Using GPAW and LDA, we determined the band gaps of 9 crystals that contain cadmium. The table summarizes these results. The crystal structures had been relaxed with PBE before these calculations. The column for mean atomic mass followed from the composition alone and did not depend on the calculations.

```json
[
  {"crystal": "ZnCdGe2O6", "structure": "R3", "mean atomic mass (u)": 41.9, "band gap (eV)": 1.5},
  {"crystal": "CdW6SnSe6", "structure": "P-6", "mean atomic mass (u)": 129.1, "band gap (eV)": 0.0},
  {"crystal": "ZnCd2SeS2", "structure": "Imm2", "mean atomic mass (u)": 72.2, "band gap (eV)": 0.6},
  {"crystal": "CdZnS2", "structure": "P3m1", "mean atomic mass (u)": 60.5, "band gap (eV)": 1.0},
  {"crystal": "Cd2AsCl", "structure": "P3m1", "mean atomic mass (u)": 83.8, "band gap (eV)": 0.0},
  {"crystal": "Cd2Bi", "structure": "P6/mmm", "mean atomic mass (u)": 144.6, "band gap (eV)": 0.0},
  {"crystal": "Cd2SeS", "structure": "P3m1", "mean atomic mass (u)": 84.0, "band gap (eV)": 0.4},
  {"crystal": "MgZnCd2O4", "structure": "P3m1", "mean atomic mass (u)": 47.3, "band gap (eV)": 0.3},
  {"crystal": "Cd2TeSe", "structure": "P3m1", "mean atomic mass (u)": 107.8, "band gap (eV)": 0.0}
]
```

In general, a higher mean atomic mass went together with a smaller band gap, although not in every case. One deviation concerned ZnCd2SeS2 and MgZnCd2O4. Although ZnCd2SeS2 had the higher mean atomic mass, with 72.2 u against 47.3 u, its band gap (0.6 eV) was larger than that of MgZnCd2O4 (0.3 eV). For the 4 crystals that contain zinc, the mean band gap came to 0.8 eV. For the remaining crystals it came to 0.1 eV.

As is common for LDA, the calculated band gaps were expected to fall below measured values.